PBE calculations with VASP 6.6.1 were performed for 12 crystals that contain tellurium, and the resulting effective electron mass and band gap are given in the table. Structural relaxation was performed separately, using PBEsol, before the properties were computed.

```
crystal        structure  electron mass (mₑ)  band gap (eV)
ZnCdHgTe3           Imm2                0.03          0.322
Ge2Sn2TeSeS2          P1                0.42          0.337
InTlTeSe            Ima2                0.44          0.401
Zn2CdHgTe4            Cm                0.05          0.498
MnCdTeSe              Cm                0.15          0.504
MgZnHg2Te4           I-4                0.05          0.538
Zn3HgTe3S           Pmm2                0.06          0.594
LiIn2CuTe4           I-4                0.09          0.715
Zn4TeSe2S             Pm                0.12          0.836
Zn3Cd3Te2Se3S         Cm                0.09          0.959
Zn2TeS             P-4m2                0.13          1.021
Zn4TeSe2S           Pmm2                0.11          1.155
```

For the crystals considered here, band gap and effective electron mass vary largely independently of each other. Averaged over the 8 crystals that contain zinc, the effective electron mass amounts to 0.08 mₑ. The average over the rest of the table is 0.28 mₑ. The largest effective electron mass is found for InTlTeSe (0.44 mₑ), the smallest for ZnCdHgTe3 (0.03 mₑ). The synthesisability of these crystals is not addressed by calculations of this type, and a number of them are purely hypothetical.